**The density, maximum zone-centre phonon frequency without LO shift and bulk modulus of crystals that contain iridium**

The table below gives the density, maximum zone-centre phonon frequency without LO shift and bulk modulus of 11 crystals that contain iridium. All values come from PET-OMat-S calculations carried out in UPET.

```
crystal            density (g/cm³)  max. phonon at Γ, no LO shift (cm⁻¹)  bulk modulus (GPa)
Co4NiCu2Ir (P2/m)            10.89                                290.19                 188
Mn4RhIr3Si4 (Pm)             10.03                                442.83                 152
Al3NiCuIr (P4mm)              8.41                                375.54                 160
TaIrO4 (P2_1/c)              10.39                                796.89                 236
NbVIr2O8 (Pmmm)               8.10                                733.82                 227
Al4RhIr3 (Im-3m)             11.97                                336.48                 218
Li3Ti2Ir3B (R3m)             10.05                                698.71                 141
Mn3PtIrMo3 (Pm)              12.78                                260.66                 239
IrRuWMo (Pmmm)               15.87                                192.13                 304
Al3Rh2Ir (C2/m)               9.76                                340.37                 201
Ag2AuIr (Pmm2)               14.96                                179.60                 149
```

IrRuWMo shows the highest density in the table (15.87 g/cm³), while NbVIr2O8 shows the lowest (8.10 g/cm³). On the whole, the density falls as the maximum zone-centre phonon frequency without LO shift rises, although the trend admits exceptions. TaIrO4 and Al3NiCuIr depart from the trend. With a maximum zone-centre phonon frequency without LO shift of 796.89 cm⁻¹, TaIrO4 exceeds Al3NiCuIr (375.54 cm⁻¹), yet the density of TaIrO4, 10.39 g/cm³, is higher than that of Al3NiCuIr, 8.41 g/cm³. The tendency fails again for Li3Ti2Ir3B and Al3Rh2Ir. Li3Ti2Ir3B has the higher maximum zone-centre phonon frequency without LO shift, 698.71 cm⁻¹ against 340.37 cm⁻¹, while its density of 10.05 g/cm³ remains higher than the 9.76 g/cm³ we find for Al3Rh2Ir.